Point defects in crystals that contain tellurium: calculated distance to the site's neighbours and maximum gap near the Fermi level

Calculated with r2SCAN in GPAW, the distance to the site's neighbours and maximum gap near the Fermi level of 9 point defects in crystals that contain tellurium are collected in the table below.

| crystal | crystal structure | defect | mean distance to neighbours (Å) | max. gap near the Fermi level (eV) |
|---|---|---|---|---|
| BaTe2 | I4/mcm | 25% Cs | 3.8190 | 0.7 |
| GeSb2Te4 | – | 12.5% Pb, sheet | 3.1775 | 0.7 |
| Te | P3_121 | 11.1% Ca | 3.1597 | 0.3 |
| ZnTe | zinc blende | Ga-doped, cell of 32 atoms | 2.7698 | 1.4 |
| InTe | I4/mcm | 25% Al | 2.6524 | 0.2 |
| Zn2TeSe | P3m1 | 5.56% Al | 2.5592 | 1.1 |
| MoTe2 | – | 12.5% As, sheet | 2.5295 | 0.6 |
| Zn4Te2SeS | Amm2 | 25% Cu | 2.4623 | 0.8 |
| PtTe2 | – | 7.14% P, sheet | 2.3869 | 0.4 |

No clear relation between distance to the site's neighbours and maximum gap near the Fermi level shows up in this table. Maximum gap near the Fermi level ranges from 0.2 eV for InTe with 25% Al up to 1.4 eV for Ga-doped ZnTe.